# Computed band gap and electron affinity for films with (10-10) faces

The table below lists the band gap and electron affinity of 7 films with (10-10) faces, all calculated with LDA in SIESTA. We used structures that had previously been relaxed with r2SCAN.

```
crystal               crystal structure              film  band gap (eV)  electron affinity (eV)
MgPb3S4(10-10)                     R-3m             5.8 Å          0.263                   4.597
InN(10-10)                     wurtzite            12.3 Å          0.307                   5.028
GaSb(10-10)                    wurtzite             7.5 Å          0.581                   4.102
SiGe(10-10)                    wurtzite  16.9 Å, H-capped          0.638                   3.715
MgZn2Cd3O6(10-10)                  P31m             5.1 Å          1.389                   4.559
Zn2CdHg3Se3S3(10-10)               P31m             6.2 Å          1.913                   4.028
YAuO2(10-10)                   P6_3/mmc            12.2 Å          2.654                   3.053
```

Broadly, where the band gap is larger, the electron affinity is smaller. One exception is given by InN(10-10) and MgPb3S4(10-10): the band gap is larger for InN(10-10) (0.307 eV) than for MgPb3S4(10-10) (0.263 eV), while the electron affinity is larger for InN(10-10) (5.028 eV) than for MgPb3S4(10-10) (4.597 eV).